# Table of volume per atom, net spin moment per atom and band gap for crystals of space group R-3

Using VASP 6.6.1 with rev-vdW-DF2, we computed volume per atom, net spin moment per atom and band gap for 10 crystals of space group R-3. The values follow. The mean atomic mass is not a calculated result but follows from the formula.

```
crystal  mean atomic mass (u)  volume per atom (Å³)  net moment per atom (μB)  band gap (eV)
Na2ReI6                 110.4                 35.69                       0.3            0.5
CrGeTe3                 101.5                 27.84                       0.6            0.2
CrBr3                    72.9                 26.27                       0.8            1.3
CoSnO3                   45.1                 11.45                       0.0            0.0
FeCl3                    40.5                 22.71                       1.2            0.2
MnCl3                    40.3                 22.42                       1.0            0.0
CoI2O8                   40.1                 14.41                       0.1            0.0
CrCl3                    39.6                 21.83                       0.8            1.6
NiCl2O8                  23.4                 12.60                       0.2            1.4
LiCoPO4                  23.0                 11.84                       0.4            0.5
```

The largest volume per atom belongs to Na2ReI6 (35.69 Å³), the smallest to CoSnO3 (11.45 Å³). Crystals whose volume per atom is larger tend to have a higher mean atomic mass as well. Compared with CoSnO3, CrCl3 has a larger volume per atom (21.83 Å³, 11.45 Å³) and still a lower mean atomic mass (39.6 u, 45.1 u). Crystals that contain oxygen (4 in all) average 12.57 Å³ in volume per atom, against 26.13 Å³ for the remaining ones.